Calculated mean nearest-neighbour distance and density of crystals of space group Amm2

The table lists the mean nearest-neighbour distance and density of 10 crystals of space group Amm2, calculated with PET-OMAD-S+D3(BJ) in UPET. The column for mean atomic mass is derived from the formula alone. Whether every crystal here can be synthesised is not established by the calculations, and some are purely hypothetical.

```
crystal     mean atomic mass (u)  mean nearest-neighbour distance (Å)  density (g/cm³)
AlB2N3                        15                                1.544             2.34
Mg3CdO4                       31                                1.979             3.92
Mg3CdS4                       39                                2.418             2.79
Mg3CdSe4                      63                                2.537             3.88
ScNbPb2O6                     65                                2.030             8.07
PbZrO3                        69                                2.090             8.14
AlGa3SbAs3                    73                                2.450             5.17
MgZnCd2Se4                    79                                2.494             5.18
Mg3CdTe4                      87                                2.740             4.29
In4As3P                       89                                2.567             5.56
```

Across the table, mean atomic mass and mean nearest-neighbour distance largely rise together. Compare ScNbPb2O6 and Mg3CdS4: mean atomic mass 65 u and 39 u, mean nearest-neighbour distance 2.030 Å and 2.418 Å. Despite the higher mean atomic mass, ScNbPb2O6 has the smaller mean nearest-neighbour distance. Likewise, PbZrO3 has a higher mean atomic mass than Mg3CdSe4 (69 u vs. 63 u) but the smaller mean nearest-neighbour distance of the two (2.090 Å vs. 2.537 Å).